Crystals that contain aluminium compared by Fermi velocity and density of states near the Fermi level

The table lists the Fermi velocity and density of states near the Fermi level of 17 crystals that contain aluminium, calculated with WC in GPAW 26.7.0. The calculations start from structures that had already been relaxed with PBEsol. Unlike the other values, the mean atomic mass comes directly from the formula.

| crystal | mean Fermi velocity (×10⁵ m/s) | mean atomic mass (u) | DOS within 0.2 eV of the Fermi level (states/eV per atom) |
|---|---|---|---|
| AlGaAu (half-Heusler) | 12.025 | 97.89 | 0.3 |
| AlSb (Cmcm) | 8.552 | 74.37 | 0.3 |
| AlSb (NiAs type) | 8.211 | 74.37 | 0.4 |
| Al3Co (Cu3Au type) | 5.552 | 34.97 | 0.4 |
| ScAl (CsCl type) | 4.413 | 35.97 | 0.4 |
| AlNiCuIr (Pmmm) | 3.783 | 85.36 | 0.4 |
| TiAl2Cu (P4/mmm) | 4.599 | 41.34 | 0.5 |
| Al2SbP (P4/mmm) | 6.096 | 51.67 | 0.5 |
| AlCoCu2 (P4mm) | 3.463 | 53.25 | 0.5 |
| TiAl2W (Cmmm) | 4.202 | 71.42 | 0.5 |
| TiNbAl2 (Cmmm) | 4.235 | 48.68 | 0.6 |
| Mn2AlAu (Pmmm) | 3.115 | 83.46 | 0.8 |
| AlGaRu2 (P4/mmm) | 4.569 | 74.71 | 0.8 |
| AlCuRu (I4mm) | 2.947 | 63.87 | 1.0 |
| AlCo2Pt (Pmmm) | 2.361 | 84.98 | 1.2 |
| AlCo2Cu (P4/mmm) | 1.923 | 52.10 | 1.2 |
| AlCoNiIr (Pmmm) | 2.511 | 84.21 | 1.2 |

Crystals with higher Fermi velocities mostly have lower densities of states near the Fermi level. TiAl2Cu and AlNiCuIr go against this. TiAl2Cu has the higher Fermi velocity (4.599 ×10⁵ m/s against 3.783 ×10⁵ m/s), yet its density of states near the Fermi level, 0.5 states/eV per atom, is higher than that of AlNiCuIr, 0.4 states/eV per atom. A further case is Al2SbP against ScAl. Although Al2SbP has the higher Fermi velocity (6.096 ×10⁵ m/s versus 4.413 ×10⁵ m/s), its density of states near the Fermi level is higher, at 0.5 states/eV per atom compared with 0.4 states/eV per atom for ScAl. AlGaAu has the highest Fermi velocity in the table (12.025 ×10⁵ m/s), and AlCo2Cu has the lowest Fermi velocity (1.923 ×10⁵ m/s).